## Calculated outward shift of the neighbours and defect formation energy for point defects in crystals that contain nitrogen

Here are 11 point defects in crystals that contain nitrogen with their outward shift of the neighbours and defect formation energy. These values come from r2SCAN calculations run in VASP 6.6.1.

| crystal | crystal structure | defect | mean outward shift of neighbours (Å) | defect formation energy (eV) |
|---|---|---|---|---|
| Ga5InN6 | P3m1 | Ga vacancy (site 2 of 5), cell of 35 atoms | 0.294 | 8.135 |
| Al5GaN6 | P3m1 | N vacancy (site 6 of 6), cell of 47 atoms | -0.038 | 6.577 |
| Ga6PN5 | P3m1 | N vacancy (site 1 of 5), cell of 35 atoms | -0.068 | 4.168 |
| Zr2HfTiN4 | P4/mmm | Hf vacancy, cell of 31 atoms | 0.076 | 2.862 |
| Li14P2N6O3 | P-3 | Li vacancy (9-fold site), cell of 24 atoms | -0.063 | 2.326 |
| TiWN2 | P3m1 | N vacancy (next to 3 Ti and 1 W), cell of 31 atoms | -0.163 | 2.260 |
| ZrTi3C3N | R3m | C vacancy (site 1 of 3), cell of 31 atoms | 0.090 | 1.562 |
| Ga2AsN | P3m1 | Ga vacancy (3-fold site), cell of 35 atoms | 0.494 | 1.187 |
| MgSnN2 | R3m | Mg-on-Sn antisite, cell of 28 atoms | 0.001 | 0.225 |
| ZrTiCN | R3m | Ti-on-Zr antisite, cell of 28 atoms | -0.060 | 0.159 |
| MgHg2N2 | P-3m1 | N vacancy, cell of 34 atoms | 0.001 | -3.110 |

The highest defect formation energy in the table belongs to the Ga vacancy in Ga5InN6 (8.135 eV). The lowest belongs to the N vacancy in MgHg2N2 (-3.110 eV). Outward shift of the neighbours and defect formation energy don't seem to be connected in any obvious way here. Among the 4 crystals that contain gallium, the mean defect formation energy is 5.017 eV. The remaining crystals give 0.898 eV.

The defect energies are for neutral defects, with atoms taken from or given to the pure elements.